# Calculated volume per atom and band gap, crystals of space group P-4m2

The table lists volume per atom and band gap for 15 crystals of space group P-4m2. I calculated all values with LDA in GPAW.

```
crystal	volume per atom (Å³)	band gap (eV)
GaIn5As6	26.382	0.0
CdPbBi2	28.239	0.0
GaInAs2	24.698	0.0
Ga2SbN	18.387	0.0
Hg2TeSe	30.578	0.0
RbGaCuAs2	25.165	0.0
Ga2FeWGe2	15.280	0.0
In2SbN	22.748	0.0
NbVFe2Sb2	15.889	0.2
MgHgTe2	32.685	0.7
Zn2TeS	22.372	0.9
B2AsP	12.285	0.9
MgZn3O4	11.272	1.3
ScInN2	14.302	1.4
ZrHf3O8	10.609	4.3
```

Of all entries, MgHgTe2 has the largest volume per atom (32.685 Å³) and ZrHf3O8 the smallest (10.609 Å³). Crystals with a larger band gap mostly have a smaller volume per atom. MgHgTe2 and Ga2SbN go against this. MgHgTe2 has the larger band gap (0.7 eV against 0.0 eV), yet its volume per atom is larger: 32.685 Å³ against 18.387 Å³. Crystals that contain tellurium (3 of them) show a mean volume per atom of 28.545 Å³. The others show 18.771 Å³.